Listed below are the maximum atomic spin moment and density of states near the Fermi level of 8 point defects in crystals that contain iron. All values were calculated with BEEF-vdW using VASP. The calculations were based on structures previously relaxed with r2SCAN.

| crystal | crystal structure | defect | max. spin moment of an atom (μB) | DOS within 0.4 eV of the Fermi level (states/eV per atom) |
|---|---|---|---|---|
| MnAl2FeRh4 | P4/mmm | Co-doped, cell of 32 atoms | 3.68 | 0.5 |
| FeNiPt2 | P4/mmm | Cu-doped, cell of 32 atoms | 3.15 | 0.9 |
| FeNi3 | Cu3Au type | Al-doped, cell of 32 atoms | 2.90 | 0.9 |
| GaFeCo2 | Heusler | Al-doped, cell of 32 atoms | 2.77 | 0.4 |
| FeCo | CsCl type | Si-doped, cell of 32 atoms | 2.76 | 0.9 |
| Al3Fe5 | Im-3m | Fe-on-Al antisite, cell of 32 atoms | 2.56 | 1.1 |
| GaFe3 | Fm-3m | Co-doped, cell of 32 atoms | 2.44 | 1.0 |
| AlFe3 | Fm-3m | Ru-doped, cell of 32 atoms | 2.43 | 1.0 |

Among the crystals listed, the density of states near the Fermi level is highest for the Fe-on-Al antisite in Al3Fe5 at 1.1 states/eV per atom and lowest for Al-doped GaFeCo2 at 0.4 states/eV per atom. Crystals with a larger maximum atomic spin moment tend to have a lower density of states near the Fermi level. Cu-doped FeNiPt2 does not follow this tendency. Compared with Al-doped GaFeCo2, it has the larger maximum atomic spin moment (3.15 μB against 2.77 μB), but the higher density of states near the Fermi level (0.9 states/eV per atom against 0.4 states/eV per atom). For Al-doped GaFeCo2 and Si-doped FeCo, the maximum atomic spin moment is almost the same (2.77 μB, 2.76 μB), whereas the density of states near the Fermi level is clearly different (0.4 states/eV per atom, 0.9 states/eV per atom).